This exercise uses 7 crystals that contain antimony. Their density, band gap and mean nearest-neighbour distance come from calculations with BLYP in VASP 6.6.1. The mean atomic mass is not a calculated result. It follows from the formula.

\begin{tabular}{lrrrrr}
\hline
crystal & structure & density (g/cm³) & band gap (eV) & mean atomic mass (u) & mean nearest-neighbour distance (Å) \\
\hline
Ga4SbAs3 & P-43m & 4.82 & 0.0 & 78.2 & 2.58 \\
Sr2Ti2Sb2OF2 & I4/mmm & 5.00 & 0.0 & 63.2 & 2.47 \\
AlSb & wurtzite & 3.89 & 0.9 & 74.4 & 2.74 \\
Al4SbAs3 & P-43m & 3.60 & 0.8 & 56.8 & 2.56 \\
Li9Bi2Sb & Immm & 4.32 & 0.6 & 50.2 & 2.89 \\
AlB2Sb3 & P3m1 & 4.92 & 0.0 & 69.0 & 2.40 \\
AlSb & zinc blende & 3.89 & 0.9 & 74.4 & 2.74 \\
\hline
\end{tabular}

There is a trend. A larger band gap tends to go with a lower density. AlSb (wurtzite) has a larger band gap than Al4SbAs3 (0.9 eV against 0.8 eV). Yet its density is higher: 3.89 g/cm³ against 3.60 g/cm³. Of all the crystals, Sr2Ti2Sb2OF2 has the highest density. It is 5.00 g/cm³. At the other end stands Al4SbAs3, with 3.60 g/cm³.